## Fermi velocity and density of states near the Fermi level across a set of crystals that contain iron

For 7 crystals that contain iron, the table gives Fermi velocity and density of states near the Fermi level as calculated with r2SCAN in GPAW. All structures come from an earlier relaxation with rev-vdW-DF2, a different method. Unlike the other columns, the mean atomic mass comes from the formula, not from the calculations.

| crystal | structure | mean Fermi velocity (×10⁵ m/s) | mean atomic mass (u) | DOS within 0.2 eV of the Fermi level (states/eV per atom) |
|---|---|---|---|---|
| FeBr2 | CdI2 type | 1.63 | 72 | 0.778 |
| FeCl2 | R-3m | 1.64 | 42 | 0.712 |
| FeCl2 | CdI2 type | 1.76 | 42 | 0.669 |
| FeNiSe2 | P-4m2 | 2.84 | 68 | 0.833 |
| Fe2SeS | P4mm | 2.90 | 56 | 0.574 |
| FeCoTe2 | P-4m2 | 3.04 | 92 | 0.636 |
| MnFeSe2 | P-4m2 | 4.03 | 67 | 0.421 |

- The Fermi velocity and the density of states near the Fermi level tend to move in opposite directions: a crystal whose Fermi velocity is higher usually has a lower density of states near the Fermi level.
- FeNiSe2 runs against this: its Fermi velocity is higher than that of FeCl2 (R-3m) (2.84 ×10⁵ m/s against 1.64 ×10⁵ m/s), yet its density of states near the Fermi level, 0.833 states/eV per atom, is higher than the 0.712 states/eV per atom of FeCl2 (R-3m).
- FeNiSe2 shows the highest density of states near the Fermi level here (0.833 states/eV per atom), MnFeSe2 the lowest (0.421 states/eV per atom).